The ionisation energy, electron affinity and band gap of sheets that contain selenium

The table below lists the ionisation energy, electron affinity and band gap of 8 sheets that contain selenium, all of which I calculated with HSEsol in VASP 6.6.1. For the geometry of each crystal I used structures relaxed earlier with PBE+D3(BJ).

```json
[
  {"crystal": "GaSe", "form": "single layer", "ionisation energy (eV)": 6.4, "electron affinity (eV)": 3.53, "band gap (eV)": 2.9},
  {"crystal": "GeAsSe", "form": "2 layers", "ionisation energy (eV)": 6.2, "electron affinity (eV)": 3.75, "band gap (eV)": 2.5},
  {"crystal": "Ga4TeSe3", "form": "2 layers", "ionisation energy (eV)": 5.9, "electron affinity (eV)": 4.01, "band gap (eV)": 1.9},
  {"crystal": "InSe", "form": "parallel, Se over a hollow", "ionisation energy (eV)": 6.1, "electron affinity (eV)": 4.44, "band gap (eV)": 1.7},
  {"crystal": "BiSbSe2I2", "form": "single layer", "ionisation energy (eV)": 6.4, "electron affinity (eV)": 4.53, "band gap (eV)": 1.8},
  {"crystal": "PtSe2", "form": "parallel, Se over a deeper Se", "ionisation energy (eV)": 5.3, "electron affinity (eV)": 4.62, "band gap (eV)": 0.6},
  {"crystal": "Sb2TeSe2", "form": "2 layers", "ionisation energy (eV)": 5.4, "electron affinity (eV)": 4.73, "band gap (eV)": 0.7},
  {"crystal": "GeSn3Se8", "form": "2 layers", "ionisation energy (eV)": 6.4, "electron affinity (eV)": 5.55, "band gap (eV)": 0.9}
]
```

The band gap ranges from 0.6 eV for PtSe2 to 2.9 eV for GaSe. The electron affinity and the band gap mostly move in opposite directions: when the electron affinity is larger, the band gap is usually smaller. For GeSn3Se8 and PtSe2, the relation is reversed. The electron affinity of GeSn3Se8 is larger (5.55 eV against 4.62 eV), but its band gap is larger (0.9 eV against 0.6 eV).